## Calculated longitudinal speed of sound, Poisson's ratio and transverse speed of sound of crystals of three elements

The longitudinal speed of sound, Poisson's ratio and transverse speed of sound of 14 crystals of three elements in this table come from PET-OMat-S calculations in UPET 0.3.1.

```json
[
  {"crystal": "Li2LaPb", "structure": "Heusler", "longitudinal speed of sound (km/s)": 3.248, "Poisson's ratio": 0.22, "transverse speed of sound (km/s)": 1.94},
  {"crystal": "VWGe4", "structure": "Pmc2_1", "longitudinal speed of sound (km/s)": 5.434, "Poisson's ratio": 0.23, "transverse speed of sound (km/s)": 3.22},
  {"crystal": "GaIr2Ge", "structure": "P2_1/c", "longitudinal speed of sound (km/s)": 4.254, "Poisson's ratio": 0.34, "transverse speed of sound (km/s)": 2.10},
  {"crystal": "Ga7As3P4", "structure": "R3m", "longitudinal speed of sound (km/s)": 5.280, "Poisson's ratio": 0.23, "transverse speed of sound (km/s)": 3.12},
  {"crystal": "Mn2HgTe3", "structure": "Imm2", "longitudinal speed of sound (km/s)": 3.001, "Poisson's ratio": 0.34, "transverse speed of sound (km/s)": 1.49},
  {"crystal": "ZrTaGe2", "structure": "R-3m", "longitudinal speed of sound (km/s)": 4.539, "Poisson's ratio": 0.35, "transverse speed of sound (km/s)": 2.18},
  {"crystal": "Cd5PbS6", "structure": "Cm", "longitudinal speed of sound (km/s)": 3.649, "Poisson's ratio": 0.39, "transverse speed of sound (km/s)": 1.56},
  {"crystal": "SrCa2As2", "structure": "P-3m1", "longitudinal speed of sound (km/s)": 4.327, "Poisson's ratio": 0.26, "transverse speed of sound (km/s)": 2.46},
  {"crystal": "NiPtIr2", "structure": "Pmmm", "longitudinal speed of sound (km/s)": 4.825, "Poisson's ratio": 0.31, "transverse speed of sound (km/s)": 2.55},
  {"crystal": "Sc4AlN5", "structure": "C2/m", "longitudinal speed of sound (km/s)": 9.658, "Poisson's ratio": 0.21, "transverse speed of sound (km/s)": 5.86},
  {"crystal": "Mg4MnN4", "structure": "P-43m", "longitudinal speed of sound (km/s)": 7.604, "Poisson's ratio": 0.32, "transverse speed of sound (km/s)": 3.95},
  {"crystal": "ZrNbCu2", "structure": "Amm2", "longitudinal speed of sound (km/s)": 4.316, "Poisson's ratio": 0.44, "transverse speed of sound (km/s)": 1.42},
  {"crystal": "Cd4TeSe3", "structure": "P-43m", "longitudinal speed of sound (km/s)": 3.371, "Poisson's ratio": 0.34, "transverse speed of sound (km/s)": 1.66},
  {"crystal": "ZnCuS2", "structure": "C2/m", "longitudinal speed of sound (km/s)": 4.380, "Poisson's ratio": 0.35, "transverse speed of sound (km/s)": 2.10}
]
```

Poisson's ratio ranges from 0.21 for Sc4AlN5 to 0.44 for ZrNbCu2. Where the transverse speed of sound is higher, the Poisson's ratio is usually lower.

Mg4MnN4 does not fit this trend. Its transverse speed of sound is higher than that of Li2LaPb (3.95 km/s against 1.94 km/s), yet its Poisson's ratio is higher (0.32 against 0.22). The tendency also fails for ZrTaGe2 and Mn2HgTe3. With 2.18 km/s against 1.49 km/s, ZrTaGe2 has the higher transverse speed of sound, while its Poisson's ratio is higher: 0.35 against 0.34.